### Results for point defects in crystals that contain barium: change in volume per atom and substitution energy

Using the unnamed code with PBEsol, we obtained the change in volume per atom and substitution energy of 7 point defects in crystals that contain barium, listed in the table below.

| crystal | crystal structure | defect | change in volume (%) | substitution energy (eV) |
|---|---|---|---|---|
| BaTiO3 | Amm2 | Gd-doped, cell of 40 atoms | 4.57 | 2.44 |
| Ba2CuO3 | Immm | F-doped, cell of 30 atoms | 1.46 | -1.48 |
| BaPtSi3 | I4mm | Au-doped, cell of 25 atoms | 0.91 | 1.12 |
| Ba2NbGaO6 | P4/mmm | N-doped, cell of 40 atoms | 0.32 | 5.16 |
| BaSn3S4 | Pm | In-doped, cell of 32 atoms | -0.21 | 0.53 |
| BaMoO4 | I4_1/a | Na-doped, cell of 24 atoms | -2.73 | 5.82 |
| BaWO4 | I4_1/a | Ca-doped, cell of 24 atoms | -5.48 | 0.52 |

The change in volume per atom spans from -5.48 % for Ca-doped BaWO4 to 4.57 % for Gd-doped BaTiO3. We find no clear link between the change in volume per atom and the substitution energy for this set of crystals. Energies below refer to neutral defects, with atoms added or removed by exchange with the pure elements.